Survey of density of states near the Fermi level, maximum shift of a host atom and defect formation energy across hydrogen interstitials

We consider 8 hydrogen interstitials. Their density of states near the Fermi level, maximum shift of a host atom and defect formation energy were computed in Quantum ESPRESSO 7.5 at the PBEsol level and are listed below.

```
crystal  crystal structure                            defect  DOS within 0.4 eV of the Fermi level (states/eV per atom)  max. shift of a host atom (Å)  defect formation energy (eV)
W                      bcc  H interstitial, cell of 33 atoms                                                       0.47                           0.07                           0.8
K                      fcc  H interstitial, cell of 28 atoms                                                       0.72                           0.28                           0.0
Zr2HfN3             I4/mmm  H interstitial, cell of 31 atoms                                                       0.30                           0.11                           1.3
AuPd                  R-3m  H interstitial, cell of 33 atoms                                                       0.59                           0.08                          −0.3
Ti3CN2               P-3m1  H interstitial, cell of 49 atoms                                                       0.34                           0.10                           1.4
Cr                     bcc  H interstitial, cell of 33 atoms                                                       0.80                           0.09                           0.5
Ti2C                 Fd-3m  H interstitial, cell of 25 atoms                                                       0.50                           0.02                          −1.2
InN              rock salt  H interstitial, cell of 33 atoms                                                       0.05                           0.23                           1.0
```

The density of states near the Fermi level reaches its maximum for the H interstitial in Cr and its minimum for the H interstitial in InN. The two values are 0.80 states/eV per atom and 0.05 states/eV per atom. On the whole, the density of states near the Fermi level is lower where the defect formation energy is higher. This is a tendency, not a law. Compare the H interstitial in Cr and the H interstitial in Ti2C. The defect formation energy of the H interstitial in Cr is higher, at 0.5 eV against −1.2 eV. Yet its density of states near the Fermi level is higher: 0.80 states/eV per atom against 0.50 states/eV per atom. The same holds for the H interstitial in Ti3CN2 and the H interstitial in InN. The defect formation energy of the H interstitial in Ti3CN2 is 1.4 eV, and that of the H interstitial in InN is 1.0 eV. Thus the H interstitial in Ti3CN2 has the higher defect formation energy. Its density of states near the Fermi level of 0.34 states/eV per atom is nevertheless higher than the 0.05 states/eV per atom of the H interstitial in InN. We may divide the table into two groups. The 3 crystals that contain nitrogen have a mean density of states near the Fermi level of 0.23 states/eV per atom. The others have one of 0.62 states/eV per atom.

All defects considered here are neutral. Energies are given for atoms exchanged with the pure elements.